**Single layers: ionisation energy, electron affinity, minimum direct gap and mean nearest-neighbour distance from calculation**

Using GPAW 26.7.0 at the PBE level, the ionisation energy, electron affinity, minimum direct gap and mean nearest-neighbour distance were worked out for 8 single layers, as the table shows.

```json
[
  {"crystal": "MgBeCl4", "ionisation energy (eV)": 7.961, "electron affinity (eV)": 2.093, "minimum direct gap (eV)": 5.87, "mean nearest-neighbour distance (Å)": 2.336},
  {"crystal": "Mg2Br3Cl", "ionisation energy (eV)": 7.396, "electron affinity (eV)": 2.551, "minimum direct gap (eV)": 4.85, "mean nearest-neighbour distance (Å)": 2.627},
  {"crystal": "MgZnCl4", "ionisation energy (eV)": 7.952, "electron affinity (eV)": 3.438, "minimum direct gap (eV)": 4.58, "mean nearest-neighbour distance (Å)": 2.496},
  {"crystal": "GeSn3O4", "ionisation energy (eV)": 5.401, "electron affinity (eV)": 2.752, "minimum direct gap (eV)": 2.70, "mean nearest-neighbour distance (Å)": 2.159},
  {"crystal": "MgSnBr6", "ionisation energy (eV)": 7.322, "electron affinity (eV)": 5.240, "minimum direct gap (eV)": 2.12, "mean nearest-neighbour distance (Å)": 2.664},
  {"crystal": "ZrBrN", "ionisation energy (eV)": 6.467, "electron affinity (eV)": 4.657, "minimum direct gap (eV)": 1.81, "mean nearest-neighbour distance (Å)": 2.357},
  {"crystal": "In2S3", "ionisation energy (eV)": 6.875, "electron affinity (eV)": 5.763, "minimum direct gap (eV)": 1.25, "mean nearest-neighbour distance (Å)": 2.598},
  {"crystal": "ZrTi3S8", "ionisation energy (eV)": 5.969, "electron affinity (eV)": 5.713, "minimum direct gap (eV)": 0.28, "mean nearest-neighbour distance (Å)": 2.440}
]
```

Where the electron affinity was larger, the minimum direct gap was usually smaller. A counterexample came from MgZnCl4 and GeSn3O4: with 3.438 eV the electron affinity of MgZnCl4 was larger than the 2.752 eV of GeSn3O4, but its minimum direct gap of 4.58 eV was larger than 2.70 eV. The largest minimum direct gap belonged to MgBeCl4 (5.87 eV), the smallest to ZrTi3S8 (0.28 eV). Averaged over the 3 crystals that contain chlorine, the minimum direct gap came to 5.10 eV. For the others it was 1.63 eV.